**Calculated density of states near the Fermi level and formation energy of crystals of space group Cm**

Calculations with LDA in VASP were carried out for 9 crystals of space group Cm, and the resulting density of states near the Fermi level and formation energy are collected below. The mean atomic mass is not a result of the calculations but follows from the formula.

```
crystal       mean atomic mass (u)  DOS within 0.2 eV of the Fermi level (states/eV per atom)  formation energy (eV/atom)
NiCuRh2                       82.0                                                      1.459                      0.0822
Co4Ni2Ir                      77.9                                                      1.372                      0.0366
Ge2Pb2Te3Se3                 117.9                                                      0.496                     -0.1420
Ge2Sn2Te3Se3                 100.2                                                      0.395                     -0.1905
PdPTe                         88.3                                                      0.425                     -0.2071
InAuSn                       143.5                                                      0.328                     -0.2193
ZrW3Si5                       87.0                                                      0.398                     -0.2975
TaW3Si5                       97.0                                                      0.375                     -0.3205
TiWN                          81.9                                                      0.365                     -1.1699
```

- A general tendency is seen: as the density of states near the Fermi level becomes higher, the formation energy mostly becomes higher too.
- One departure from this is found for TaW3Si5 compared with InAuSn. The density of states near the Fermi level is higher for TaW3Si5 (0.375 states/eV per atom against 0.328 states/eV per atom), but the formation energy is lower (-0.3205 eV/atom against -0.2193 eV/atom).
- If the table is divided, the 3 crystals that contain tungsten give a mean formation energy of -0.5960 eV/atom, and the others give -0.1067 eV/atom.